# Computed change in volume per atom and distance to the site's neighbours for a set of point defects in crystals that contain silicon

The following table reports calculated change in volume per atom and distance to the site's neighbours for 9 point defects in crystals that contain silicon, obtained with SevenNet-l3i5 in SevenNet 0.13.0.

| crystal | crystal structure | defect | change in volume (%) | mean distance to neighbours (Å) |
|---|---|---|---|---|
| SrNbRu2Si2 | P4mm | Zr-doped, cell of 24 atoms | 0.703 | 2.876 |
| WSiGe | Cmmm | 8.33% Sn | 1.323 | 2.744 |
| EuCo9Si2 | I4_1/amd | Pt-doped, cell of 24 atoms | 1.927 | 2.658 |
| Ti3IrSi4 | Pm | 25% Ga | 2.228 | 2.617 |
| PdPtSi | I-4m2 | Ge-doped, cell of 24 atoms | 0.933 | 2.544 |
| Si2GeC2 | R3m | 25% In | 9.112 | 2.193 |
| Si2Ge3Sn | I-4m2 | C-doped, +1% biaxial strain in the (001) plane, cell of 30 atoms | -2.701 | 2.140 |
| MgZnSiO4 | Imma | Cu-doped, cell of 28 atoms | -0.196 | 2.115 |
| NbSiC2 | P3m1 | Ga-doped, cell of 36 atoms | 1.404 | 2.079 |

The largest change in volume per atom in the table belongs to Si2GeC2 with 25% In (9.112 %) and the smallest change in volume per atom to C-doped Si2Ge3Sn (-2.701 %). The distance to the site's neighbours does not follow the change in volume per atom in any clear way across the table.